# Calculated maximum gap near the Fermi level and maximum atomic spin moment of point defects in crystals that contain manganese

For 16 point defects in crystals that contain manganese, the maximum gap near the Fermi level and maximum atomic spin moment were calculated with PBE using GPAW 26.7.0. The results are collected in the following table.

| crystal | crystal structure | defect | max. gap near the Fermi level (eV) | max. spin moment of an atom (μB) |
|---|---|---|---|---|
| MnGa2S4 | I-4 | Mn-on-Ga antisite (site 1 of 2), cell of 35 atoms | 0.80 | 4.116 |
| Ti3MnO8 | P6_3mc | Mn-on-Ti antisite, cell of 24 atoms | 1.53 | 2.769 |
| MnCO3 | R-3c | Cu-doped, cell of 40 atoms | 1.94 | 4.384 |
| MnBr2 | – | 8.33% Li, sheet | 1.84 | 4.338 |
| NaMnAs | P4/nmm | Zn-doped, cell of 24 atoms | 0.34 | 3.554 |
| MnZn5Se6 | Pmm2 | Te-doped, cell of 24 atoms | 0.27 | 4.135 |
| Na5MnO4 | Pmn2_1 | 12.5% N | 0.34 | 3.338 |
| NaMnO2 | C2/m | Pt-doped, cell of 32 atoms | 1.05 | 3.437 |
| MnNiCl4 | Cmmm | Li-doped, cell of 24 atoms | 0.20 | 4.124 |
| MnBi2Te4 | – | Ge-doped, sheet, cell of 28 atoms | 0.74 | 4.091 |
| Na2MnZnSb2 | P-4m2 | Zn vacancy, cell of 23 atoms | 0.26 | 3.604 |
| YMn2O4 | C2/c | 25% Fe | 0.39 | 4.299 |
| Mn3Zn2O8 | P6_3mc | Ag-doped, cell of 26 atoms | 0.50 | 2.763 |
| MnS | I-4m2 | O interstitial, cell of 33 atoms | 0.40 | 3.910 |
| MnAs2O6 | P-31m | As vacancy, cell of 26 atoms | 0.27 | 2.927 |
| MnCr2O4 | spinel | Cr-on-Mn antisite, cell of 28 atoms | 0.42 | 4.155 |

In this table, the maximum gap near the Fermi level shows no clear dependence on the maximum atomic spin moment. With a maximum atomic spin moment of 4.338 μB, MnBr2 with 8.33% Li is close to YMn2O4 with 25% Fe (4.299 μB). Their maximum gaps near the Fermi level, however, are clearly different: 1.84 eV for MnBr2 with 8.33% Li and 0.39 eV for YMn2O4 with 25% Fe.